In-plane Young's modulus and mean nearest-neighbour distance in a set of sheets that contain indium

The in-plane Young's modulus and mean nearest-neighbour distance shown for the following 6 sheets that contain indium were obtained by calculation, with PET-MAD-S 1.6 as the method and UPET 0.3.1 as the code.

| crystal | in-plane Young's modulus (N/m) | mean nearest-neighbour distance (Å) |
|---|---|---|
| InTe | 41.45 | 2.823 |
| InSe | 50.48 | 2.652 |
| Ga2In2TeSe3 | 55.72 | 2.586 |
| In2Te3 | 56.44 | 2.931 |
| InS | 56.65 | 2.529 |
| AlGa2In3Se3S3 | 64.35 | 2.487 |

The largest mean nearest-neighbour distance in the table belongs to In2Te3, at 2.931 Å, and the smallest to AlGa2In3Se3S3, at 2.487 Å. On the whole, the mean nearest-neighbour distance and the in-plane Young's modulus move in opposite directions: a larger mean nearest-neighbour distance mostly goes with a lower in-plane Young's modulus. One exception is In2Te3. Its mean nearest-neighbour distance of 2.931 Å is larger than the 2.652 Å of InSe, but its in-plane Young's modulus, 56.44 N/m, is higher than that of InSe, 50.48 N/m.